The table lists 14 crystals that contain tantalum together with their volume per atom, Poisson's ratio, Young's modulus and bulk modulus. All values were calculated with EAM in LAMMPS.

```json
[
  {"crystal": "ZrTa", "structure": "CsCl type", "volume per atom (Å³)": 20.2, "Poisson's ratio": 0.3379, "Young's modulus (GPa)": 144.50, "bulk modulus (GPa)": 148.5},
  {"crystal": "Ta3Mo2", "structure": "Fmmm", "volume per atom (Å³)": 16.9, "Poisson's ratio": 0.3282, "Young's modulus (GPa)": 225.18, "bulk modulus (GPa)": 218.4},
  {"crystal": "TaPt2W5", "structure": "P-4m2", "volume per atom (Å³)": 16.8, "Poisson's ratio": 0.3114, "Young's modulus (GPa)": 306.22, "bulk modulus (GPa)": 270.6},
  {"crystal": "TaMo", "structure": "CsCl type", "volume per atom (Å³)": 16.7, "Poisson's ratio": 0.3242, "Young's modulus (GPa)": 229.56, "bulk modulus (GPa)": 217.6},
  {"crystal": "TiTaMo2", "structure": "Imm2", "volume per atom (Å³)": 16.6, "Poisson's ratio": 0.3076, "Young's modulus (GPa)": 220.66, "bulk modulus (GPa)": 191.2},
  {"crystal": "Ta3W5", "structure": "Pmmm", "volume per atom (Å³)": 16.5, "Poisson's ratio": 0.3057, "Young's modulus (GPa)": 304.59, "bulk modulus (GPa)": 261.3},
  {"crystal": "Ta2W2Mo3", "structure": "C2/m", "volume per atom (Å³)": 16.3, "Poisson's ratio": 0.3060, "Young's modulus (GPa)": 297.06, "bulk modulus (GPa)": 255.2},
  {"crystal": "TaW2Mo", "structure": "Pmmm", "volume per atom (Å³)": 16.3, "Poisson's ratio": 0.2994, "Young's modulus (GPa)": 315.74, "bulk modulus (GPa)": 262.4},
  {"crystal": "TaW7", "structure": "P2/m", "volume per atom (Å³)": 16.1, "Poisson's ratio": 0.2889, "Young's modulus (GPa)": 372.90, "bulk modulus (GPa)": 294.4},
  {"crystal": "Ta8Ni3Pt", "structure": "I4_122", "volume per atom (Å³)": 16.0, "Poisson's ratio": 0.3591, "Young's modulus (GPa)": 141.50, "bulk modulus (GPa)": 167.4},
  {"crystal": "TaWMo4", "structure": "Cmme", "volume per atom (Å³)": 16.0, "Poisson's ratio": 0.3056, "Young's modulus (GPa)": 305.63, "bulk modulus (GPa)": 262.0},
  {"crystal": "Ta2Ni", "structure": "I4/mcm", "volume per atom (Å³)": 15.4, "Poisson's ratio": 0.3606, "Young's modulus (GPa)": 137.53, "bulk modulus (GPa)": 164.5},
  {"crystal": "TaCo3", "structure": "Cu3Au type", "volume per atom (Å³)": 12.3, "Poisson's ratio": 0.3389, "Young's modulus (GPa)": 217.84, "bulk modulus (GPa)": 225.3},
  {"crystal": "TaNi3", "structure": "I4/mmm", "volume per atom (Å³)": 11.9, "Poisson's ratio": 0.3253, "Young's modulus (GPa)": 229.55, "bulk modulus (GPa)": 219.0}
]
```

We find no clear trend connecting Poisson's ratio and volume per atom for these crystals. The 3 crystals that contain nickel have a mean volume per atom of 14.4 Å³. For the rest, the mean is 16.4 Å³.